### Films that contain calcium: minimum direct gap, mean nearest-neighbour distance and ionisation energy

The table below lists minimum direct gap, mean nearest-neighbour distance and ionisation energy for 8 films that contain calcium, calculated with r2SCAN in the unnamed code.

| crystal | crystal structure | film | minimum direct gap (eV) | mean nearest-neighbour distance (Å) | ionisation energy (eV) |
|---|---|---|---|---|---|
| SrCaSb(100) | I4/mmm | 9.7 Å | 0.198 | 3.24 | 2.631 |
| CaRu2O6(11-20) | P-31m | 5.2 Å | 0.285 | 1.87 | 4.779 |
| Ca2PtO4(100) | Pbam | 14.3 Å | 0.887 | 2.10 | 4.364 |
| CaC2(001) | I4/mmm | 15.8 Å | 1.901 | 1.69 | 6.362 |
| SrCaTe2(110) | P4/mmm | 19.4 Å | 2.153 | 3.23 | 4.746 |
| Ca2SF2(11-20) | – | 10 Å, Ca at the surface | 3.574 | 2.38 | 4.770 |
| KCaCO3F(11-20) | P-6m2 | 7.7 Å | 4.569 | 1.77 | 5.969 |
| CsCaBr3(10-10) | P6_3/mmc | 20.0 Å | 4.885 | 3.06 | 6.386 |

The data show that a larger minimum direct gap is usually found alongside a higher ionisation energy. One departure from this concerns CaRu2O6(11-20) and SrCaTe2(110). Although the ionisation energy of CaRu2O6(11-20) is higher, at 4.779 eV against 4.746 eV, its minimum direct gap is smaller, at 0.285 eV against 2.153 eV.